### Calculated formation energy, density of states near the Fermi level, volume per atom and lattice parameter c of crystals of space group P422

For 8 crystals of space group P422, the table gives formation energy, density of states near the Fermi level, volume per atom and lattice parameter c as calculated with PBE in VASP.

```
crystal  formation energy (eV/atom)  DOS within 0.2 eV of the Fermi level (states/eV per atom)  volume per atom (Å³)  c (Å)
HfWTe8                       -0.237                                                      0.305                30.598   7.01
TaSnS8                       -0.261                                                      0.204                22.355   7.20
ZrWTe8                       -0.274                                                      0.305                30.689   7.03
HfWSe8                       -0.471                                                      0.294                23.400   6.55
ZrWSe8                       -0.491                                                      0.295                23.571   6.58
HfWS8                        -0.496                                                      0.300                19.231   6.26
ZrWS8                        -0.510                                                      0.278                19.339   6.29
TaNbS8                       -0.541                                                      0.245                19.111   6.20
```

Down the group, the density of states near the Fermi level shows no steady trend: HfWS8 0.300 states/eV per atom, HfWSe8 0.294 states/eV per atom, HfWTe8 0.305 states/eV per atom. A tendency is clear: where the density of states near the Fermi level is higher, the volume per atom is mostly larger too. Against the trend, the volume per atom of HfWS8 (19.231 Å³) is smaller than that of TaSnS8 (22.355 Å³), even though the density of states near the Fermi level of HfWS8 is higher, 0.300 states/eV per atom against 0.204 states/eV per atom. A mean density of states near the Fermi level of 0.257 states/eV per atom belongs to the 4 crystals that contain sulfur. For the remaining crystals it is 0.300 states/eV per atom.